Computed densities of states near the Fermi level for a set of crystals of space group P4/nmm that contain arsenic

Here the calculated densities of states near the Fermi level are shown for 6 crystals of space group P4/nmm that contain arsenic. The values come from WC calculations carried out in GPAW. Before these calculations, the structures had been relaxed with a different method, PBE. No calculation is involved in the mean atomic mass, which is obtained from the formula.

| crystal | DOS within 0.2 eV of the Fermi level (states/eV per atom) | mean atomic mass (u) |
|---|---|---|
| SrAu2As2 | 0.40 | 126 |
| SrPd2As2 | 0.53 | 90 |
| SrPt2As2 | 0.63 | 126 |
| SrNi2As2 | 0.66 | 71 |
| LiCoAs | 0.78 | 47 |
| Fe2As | 0.93 | 62 |

In this table, a higher mean atomic mass mostly goes along with a lower density of states near the Fermi level. One exception is SrPt2As2 compared with SrPd2As2: its mean atomic mass is higher, 126 u against 90 u, but its density of states near the Fermi level of 0.63 states/eV per atom is higher than the 0.53 states/eV per atom of SrPd2As2. The density of states near the Fermi level ranges from 0.40 states/eV per atom for SrAu2As2 to 0.93 states/eV per atom for Fe2As. The density of states near the Fermi level does not move in a single direction along the series SrNi2As2 0.66 states/eV per atom, SrPd2As2 0.53 states/eV per atom, SrPt2As2 0.63 states/eV per atom. In this series, one element moves down a group while the rest stay the same.